This table covers 13 films that contain indium. The surface energy and mean nearest-neighbour distance shown for each were calculated with PET-OMAD-S, with UPET 0.3.1 as the code.

| crystal | crystal structure | film | surface energy (J/m²) | mean nearest-neighbour distance (Å) |
|---|---|---|---|---|
| InBi(100) | P4/nmm | 7.3 Å | 0.424 | 3.2156 |
| GaIn2(001) | I4/mmm | 6.3 Å | 0.431 | 3.0673 |
| In2AuSb2(001) | P2/c | 5.7 Å | 0.350 | 2.7285 |
| GaInSb2(11-20) | R3m | 6.8 Å | 0.451 | 2.6869 |
| InTlS2(100) | I4/mcm | 15.5 Å | 0.177 | 2.6746 |
| InIrBi(110) | half-Heusler | 4.6 Å | 0.788 | 2.6450 |
| In2AsP(110) | I-42d | 6.3 Å | 0.641 | 2.5567 |
| Ga3In2As5(11-20) | R3m | 6.2 Å | 0.576 | 2.4824 |
| Ga2In3As4P(100) | Imm2 | 4.2 Å | 0.505 | 2.4766 |
| AlIn4P5(100) | I-4 | 9.3 Å | 0.956 | 2.4721 |
| Al3InP4(11-20) | P3m1 | 9.9 Å | 0.808 | 2.3631 |
| InN(001) | rock salt | 7.0 Å | 0.833 | 2.3006 |
| InAlN2(11-20) | R-3m | 6.2 Å | 1.837 | 1.9826 |

There is a tendency for a larger mean nearest-neighbour distance to come with a lower surface energy, with some exceptions. One exception is GaIn2(001) compared with InTlS2(100): GaIn2(001) has the larger mean nearest-neighbour distance of the two (3.0673 Å against 2.6746 Å), yet its surface energy is higher (0.431 J/m² against 0.177 J/m²). Looking at the mean nearest-neighbour distance, InBi(100) comes out on top with 3.2156 Å, and InAlN2(11-20) comes last with 1.9826 Å.